For 9 crystals of four elements, the table shows minimum direct gaps. These are results of HSE06@PBE calculations run in GPAW. Before these calculations, each structure was relaxed using PBEsol. Unlike the other columns, mean atomic mass follows from the formula alone. Not all of these crystals need be possible to make. Some of them exist only on paper, and calculations like these cannot tell which.

```json
[
  {"crystal": "Cs2Ga2Br3Cl3", "structure": "Fmm2", "minimum direct gap (eV)": 2.355, "mean atomic mass (u)": 75.13},
  {"crystal": "LaLuY2O6", "structure": "Pm", "minimum direct gap (eV)": 5.957, "mean atomic mass (u)": 58.77},
  {"crystal": "SrLi4Se2I2", "structure": "P4/mmm", "minimum direct gap (eV)": 3.090, "mean atomic mass (u)": 58.57},
  {"crystal": "CsKMgSe2", "structure": "P-4m2", "minimum direct gap (eV)": 2.756, "mean atomic mass (u)": 70.85},
  {"crystal": "RbKNb2O6", "structure": "Amm2", "minimum direct gap (eV)": 3.767, "mean atomic mass (u)": 40.64},
  {"crystal": "NaSrIn3P4", "structure": "P-43m", "minimum direct gap (eV)": 0.949, "mean atomic mass (u)": 64.33},
  {"crystal": "CaMgAsI", "structure": "Pmm2", "minimum direct gap (eV)": 2.109, "mean atomic mass (u)": 66.55},
  {"crystal": "AlGa6InN8", "structure": "P-42m", "minimum direct gap (eV)": 2.770, "mean atomic mass (u)": 42.01},
  {"crystal": "Mg2ZnCdTe4", "structure": "Pm", "minimum direct gap (eV)": 2.096, "mean atomic mass (u)": 92.10}
]
```

As a rule, though with exceptions, a crystal with a larger minimum direct gap here has a lower mean atomic mass. Cs2Ga2Br3Cl3 and NaSrIn3P4 are an exception. The minimum direct gap of Cs2Ga2Br3Cl3, 2.355 eV, exceeds that of NaSrIn3P4, 0.949 eV, yet the mean atomic mass of Cs2Ga2Br3Cl3 is higher: 75.13 u against 64.33 u.